This page collects calculated values of entropy at 298 K and Poisson's ratio for 9 crystals of space group P-4m2. All calculations were carried out in UPET 0.3.1 with PET-OMAD-S.

```
crystal,entropy at 298 K (J/(K·mol of atoms)),Poisson's ratio
ZnCd2HgSe4,43,0.355
Na2MgZnAs2,36,0.252
ZrHfNi2Sn2,33,0.264
ZrTiNi2Sn2,31,0.259
Si2GeSn,29,0.266
Ga4AsP3,29,0.256
Ti2NiPtGe2,29,0.291
ZnCdO2,26,0.399
SiSnC2,15,0.254
```

Within this table, knowing the Poisson's ratio of a crystal gives little indication of its entropy at 298 K. The entropies at 298 K range from 15 J/(K·mol of atoms) for SiSnC2 to 43 J/(K·mol of atoms) for ZnCd2HgSe4.

For Ga4AsP3 the Poisson's ratio is 0.256 and the entropy at 298 K 29 J/(K·mol of atoms). For SiSnC2 the values are 0.254 and 15 J/(K·mol of atoms), so only the entropy at 298 K differs appreciably. The 3 crystals that contain zinc have a mean entropy at 298 K of 35 J/(K·mol of atoms), compared with 28 J/(K·mol of atoms) for the others.

These results do not indicate whether every crystal listed can be made. Some of them exist only on paper.